For 11 iridium vacancies, maximum shift of a host atom and outward shift of the neighbours were calculated with MACE-MPA-0 in MACE, and the table gives the results.

\begin{tabular}{lrrrr}
\hline
crystal & crystal structure & defect & max. shift of a host atom (Å) & mean outward shift of neighbours (Å) \\
\hline
Na4IrO4 & I4/m & Ir vacancy, cell of 35 atoms & 0.493 & 0.5 \\
Ir2Pb2O7 & Fd-3m & Ir vacancy, cell of 43 atoms & 0.272 & 0.3 \\
SrIrO3 & Cmcm & Ir vacancy, cell of 29 atoms & 0.599 & 0.2 \\
Ir2RuWO8 & Pmmm & Ir vacancy (site 2 of 2), cell of 23 atoms & 0.278 & 0.2 \\
TiIr3O8 & P2/m & Ir vacancy (site 1 of 2), cell of 23 atoms & 0.215 & 0.1 \\
TiIr2WO8 & Cmm2 & Ir vacancy (site 2 of 2), cell of 23 atoms & 0.229 & 0.1 \\
Ir3RuO8 & Cmmm & Ir vacancy (site 2 of 2), cell of 23 atoms & 0.175 & 0.1 \\
Al3Cu3Ir2 & P3m1 & Ir vacancy (next to 6 Al and 5 Cu), cell of 31 atoms & 0.322 & 0.0 \\
IrRu5 & R32 & Ir vacancy, cell of 23 atoms & 0.034 & 0.0 \\
PaIr3 & P4/mmm & Ir vacancy (site 1 of 2), +2.4\% biaxial strain in the (001) plane, cell of 31 atoms & 0.086 & 0.0 \\
IrRu & WC type & Ir vacancy, cell of 35 atoms & 0.037 & 0.0 \\
\hline
\end{tabular}

At the ends of the maximum shift of a host atom range stand the Ir vacancy in IrRu5, with 0.034 Å, and the Ir vacancy in SrIrO3, with 0.599 Å. Where the outward shift of the neighbours is larger, the maximum shift of a host atom is mostly larger too.

The tendency fails for the Ir vacancy in TiIr3O8 and the Ir vacancy in Al3Cu3Ir2: outward shift of the neighbours 0.1 Å against 0.0 Å, maximum shift of a host atom 0.215 Å against 0.322 Å. The crystal with the larger outward shift of the neighbours, the Ir vacancy in TiIr3O8, has the smaller maximum shift of a host atom. The maximum shift of a host atom averages 0.323 Å among the 7 crystals that contain oxygen and 0.120 Å among the rest.